We calculated the Fermi velocity, density of states near the Fermi level and mean nearest-neighbour distance of 7 crystals of space group R-3m with WC. The calculations used Quantum ESPRESSO. The table gives the results. The mean atomic mass follows directly from the composition. It is not computed.

```json
[
  {"crystal": "CuPt", "mean Fermi velocity (×10⁵ m/s)": 7.4, "DOS within 0.2 eV of the Fermi level (states/eV per atom)": 0.4, "mean atomic mass (u)": 129.31, "mean nearest-neighbour distance (Å)": 2.64},
  {"crystal": "Pd", "mean Fermi velocity (×10⁵ m/s)": 2.3, "DOS within 0.2 eV of the Fermi level (states/eV per atom)": 2.3, "mean atomic mass (u)": 106.42, "mean nearest-neighbour distance (Å)": 2.74},
  {"crystal": "CoPdO2", "mean Fermi velocity (×10⁵ m/s)": 4.7, "DOS within 0.2 eV of the Fermi level (states/eV per atom)": 0.2, "mean atomic mass (u)": 49.34, "mean nearest-neighbour distance (Å)": 1.91},
  {"crystal": "CoPt", "mean Fermi velocity (×10⁵ m/s)": 4.1, "DOS within 0.2 eV of the Fermi level (states/eV per atom)": 1.0, "mean atomic mass (u)": 127.01, "mean nearest-neighbour distance (Å)": 2.63},
  {"crystal": "RuMoN2", "mean Fermi velocity (×10⁵ m/s)": 4.7, "DOS within 0.2 eV of the Fermi level (states/eV per atom)": 0.7, "mean atomic mass (u)": 56.26, "mean nearest-neighbour distance (Å)": 2.13},
  {"crystal": "CuPdO2", "mean Fermi velocity (×10⁵ m/s)": 3.0, "DOS within 0.2 eV of the Fermi level (states/eV per atom)": 0.8, "mean atomic mass (u)": 50.49, "mean nearest-neighbour distance (Å)": 1.96},
  {"crystal": "NiPt", "mean Fermi velocity (×10⁵ m/s)": 3.4, "DOS within 0.2 eV of the Fermi level (states/eV per atom)": 1.5, "mean atomic mass (u)": 126.89, "mean nearest-neighbour distance (Å)": 2.61}
]
```

Mean atomic mass and mean nearest-neighbour distance mostly rise together. A higher mean atomic mass usually comes with a larger mean nearest-neighbour distance. An exception is CoPt. Its mean atomic mass of 127.01 u is higher than the 106.42 u of Pd. Its mean nearest-neighbour distance of 2.63 Å is smaller than the 2.74 Å of Pd. For mean nearest-neighbour distance, Pd stands at the top with 2.74 Å. CoPdO2 stands at the bottom with 1.91 Å.